Comparing defect formation energy, maximum atomic spin moment and maximum gap near the Fermi level in point defects in crystals that contain chlorine

The table below collects the defect formation energy, maximum atomic spin moment and maximum gap near the Fermi level for 11 point defects in crystals that contain chlorine, computed with r2SCAN in VASP 6.6.1.

```
crystal,crystal structure,defect,defect formation energy (eV),max. spin moment of an atom (μB),max. gap near the Fermi level (eV)
CsRbNi2Cl6,P-6m2,"Cl vacancy (site 2 of 2), cell of 29 atoms",2.610,1.579,1.1
CsRbPdCl6,F-43m,"Rb vacancy, cell of 35 atoms",6.101,0.040,1.5
K2PdCl4,P4/mmm,"K vacancy, cell of 27 atoms",5.027,0.141,1.7
CsKHCl,P4mm,"Cs vacancy, cell of 31 atoms",3.240,0.068,3.4
CaCl2,Pnnm,"Cl vacancy, cell of 23 atoms",0.854,0.048,4.0
BaCl2,Pnma,"Cl vacancy (3-fold site), cell of 23 atoms",4.801,0.020,4.3
CsSrCl3,Cmcm,"Cl vacancy (5-fold site), cell of 29 atoms",4.890,0.040,4.3
ThCs2Cl6,P-3m1,"Cl vacancy, cell of 26 atoms",4.575,0.420,4.5
CdCl2,–,"Cd vacancy, sheet, cell of 35 atoms",2.595,0.209,4.6
YClO,P4/nmm,"Li interstitial, cell of 25 atoms",2.545,0.107,4.7
CsCl,CsCl type,"Cs vacancy, cell of 31 atoms",0.867,0.054,6.0
```

Of all the crystals here, the Cl vacancy in CsRbNi2Cl6 gives the largest maximum atomic spin moment, 1.579 μB, and the Cl vacancy in BaCl2 the smallest maximum atomic spin moment, 0.020 μB. Sorting these crystals by defect formation energy tells us nothing clear about their maximum atomic spin moment. Now the Cl vacancy in CsRbNi2Cl6 and the Cd vacancy in CdCl2 are almost equal in defect formation energy, 2.610 eV and 2.595 eV, yet their maximum atomic spin moment differs clearly, 1.579 μB against 0.209 μB.